# Computed values of outward shift of the neighbours and density of states near the Fermi level for point defects in crystals that contain silver

The table below lists the outward shift of the neighbours and density of states near the Fermi level of 17 point defects in crystals that contain silver, all of which I calculated with PBE in VASP 6.6.1.

| crystal | crystal structure | defect | mean outward shift of neighbours (Å) | DOS within 0.4 eV of the Fermi level (states/eV per atom) |
|---|---|---|---|---|
| Ti2Ag | I4/mmm | Ti vacancy, cell of 26 atoms | -0.023 | 0.86 |
| Ag2AuIr | Pmm2 | Ir vacancy, cell of 31 atoms | -0.023 | 0.66 |
| Ta2Al5Ag | P4/mmm | Ta-on-Al antisite (next to 8 Al and 4 Ta), cell of 32 atoms | 0.020 | 0.51 |
| CoAgAs4 | P2_1/c | Co vacancy, cell of 23 atoms | -0.217 | 0.44 |
| Al3Ag | C2/m | Al vacancy (next to 4 Ag and 8 Al), cell of 35 atoms | -0.045 | 0.38 |
| AgSnSe2 | R-3m | Ag-on-Sn antisite, cell of 28 atoms | -0.004 | 0.37 |
| Al3NiAg2 | P4/mmm | Al-on-Ni antisite, cell of 24 atoms | 0.112 | 0.36 |
| AlAg | R-3m | Ag-on-Al antisite, cell of 32 atoms | 0.028 | 0.33 |
| AlCu2Ag | P3m1 | Cu-on-Al antisite, cell of 36 atoms | -0.021 | 0.33 |
| Ag3Sb | Pmm2 | Ag vacancy (site 3 of 3), cell of 31 atoms | -0.018 | 0.32 |
| LiCdAg2 | Heusler | Li-on-Cd antisite, cell of 32 atoms | -0.118 | 0.31 |
| LiMg3Ag4 | Im-3m | Ag vacancy, cell of 31 atoms | -0.058 | 0.31 |
| MgAgSb | P4/nmm | Mg-on-Ag antisite, cell of 24 atoms | 0.024 | 0.28 |
| AgAu | R-3m | Ag vacancy, cell of 31 atoms | -0.038 | 0.28 |
| NaLiAg6 | C2/m | Ag-on-Na antisite, cell of 32 atoms | -0.039 | 0.28 |
| La2CuAgSb4 | P-4m2 | Ag-on-Sb antisite (site 2 of 3), cell of 32 atoms | -0.017 | 0.27 |
| ZnAg3 | Cmmm | Zn-on-Ag antisite (next to 10 Ag and 2 Zn), cell of 32 atoms | -0.022 | 0.27 |

As far as this table shows, the density of states near the Fermi level does not follow the outward shift of the neighbours in any obvious way.